The following table contains the minimum optical phonon frequency and density of 12 crystals of space group Fd-3m. These values were obtained by calculation with PBEsol, run in the unnamed code.

| crystal | min. optical phonon at Γ (cm⁻¹) | density (g/cm³) |
|---|---|---|
| Sc2Zr2O7 | -141 | 4.887 |
| MgAl | 163 | 2.236 |
| HfTe2 | 51 | 8.113 |
| Sn3N4 | 100 | 7.407 |
| LiGa | 174 | 4.374 |
| ZrS2 | 60 | 3.782 |
| SiO2 | -85 | 1.946 |
| Ni3O4 | 176 | 6.208 |
| Hf2Sb2O7 | -216 | 8.093 |
| PbS2 | 27 | 5.851 |
| La2Ti2O7 | -82 | 5.791 |
| Zr3N4 | 80 | 5.844 |

Within this table, the density showed no consistent dependence on the minimum optical phonon frequency. Imaginary phonon frequencies were written as negative values in the table. A structure with one or more of them was taken as not stable in this form.